### Survey of mean nearest-neighbour distance, minimum direct gap and formation energy in crystals that contain zinc

Listed below are 10 crystals that contain zinc with their mean nearest-neighbour distance, minimum direct gap and formation energy. All values were computed with PBEsol using VASP 6.6.1. It should be kept in mind that such calculations do not establish whether these crystals can all be made. Some exist only on paper.

<table>
<tr><th>crystal</th><th>structure</th><th>mean nearest-neighbour distance (Å)</th><th>minimum direct gap (eV)</th><th>formation energy (eV/atom)</th></tr>
<tr><td>ZnCl2</td><td>Pna2_1</td><td>2.26</td><td>4.0</td><td>−1.1643</td></tr>
<tr><td>MgZnO2</td><td>I4_1/amd</td><td>2.10</td><td>3.1</td><td>−2.1106</td></tr>
<tr><td>VZn2BO6</td><td>R3</td><td>1.65</td><td>2.6</td><td>−1.9904</td></tr>
<tr><td>Zn2Al3GaO8</td><td>Cm</td><td>1.90</td><td>2.3</td><td>−2.3593</td></tr>
<tr><td>Zn5Se4S</td><td>I-4m2</td><td>2.41</td><td>1.3</td><td>−0.6893</td></tr>
<tr><td>Zn3SO2</td><td>Cmc2_1</td><td>2.04</td><td>1.3</td><td>−1.2269</td></tr>
<tr><td>Zn2BeHgTe4</td><td>Pm</td><td>2.56</td><td>0.8</td><td>−0.2785</td></tr>
<tr><td>Mg3ZnTeSe2S</td><td>Amm2</td><td>2.52</td><td>0.8</td><td>−0.9438</td></tr>
<tr><td>Zn2HgSe3</td><td>Imm2</td><td>2.47</td><td>0.3</td><td>−0.5010</td></tr>
<tr><td>Zn3P2</td><td>P4_2/nmc</td><td>2.34</td><td>0.2</td><td>−0.1593</td></tr>
</table>

The formation energy and the mean nearest-neighbour distance broadly increase together across the table. The trend does not hold for Zn3P2 against Mg3ZnTeSe2S. Although Zn3P2 has a higher formation energy, −0.1593 eV/atom compared with −0.9438 eV/atom, its mean nearest-neighbour distance of 2.34 Å is smaller than the 2.52 Å of Mg3ZnTeSe2S. The mean nearest-neighbour distance ranges from 1.65 Å for VZn2BO6 to 2.56 Å for Zn2BeHgTe4.